Computed densities of states near the Fermi level of crystals that contain niobium

We calculated densities of states near the Fermi level for 11 crystals that contain niobium with PW91 in VASP, and the results are collected in the table below. Structural relaxation was done separately and earlier, with PBEsol. Keep in mind that the mean atomic mass is taken from the formula rather than calculated.

```
crystal    structure  DOS within 0.2 eV of the Fermi level (states/eV per atom)  mean atomic mass (u)
Ta3NbC4         Cmmm                                                      0.324                 85.47
Ta2NbC3        P-62m                                                      0.596                 81.81
Ta2Nb2WC5       R-3m                                                      0.370                 79.16
TiNbGe4         F222                                                      0.333                 71.88
Hf2TiNbN4       Pmmm                                                      0.392                 69.22
TiNbCu2         P2/m                                                      0.821                 66.97
Nb2N           P-31m                                                      0.384                 66.61
Nb4N3         I4/mmm                                                      0.401                 59.09
NbN          WC type                                                      0.117                 53.46
ZrNbN2         P-6m2                                                      0.382                 53.04
TiNbN2        P4/nmm                                                      0.444                 42.20
```

There is no obvious pattern connecting density of states near the Fermi level with mean atomic mass in the table.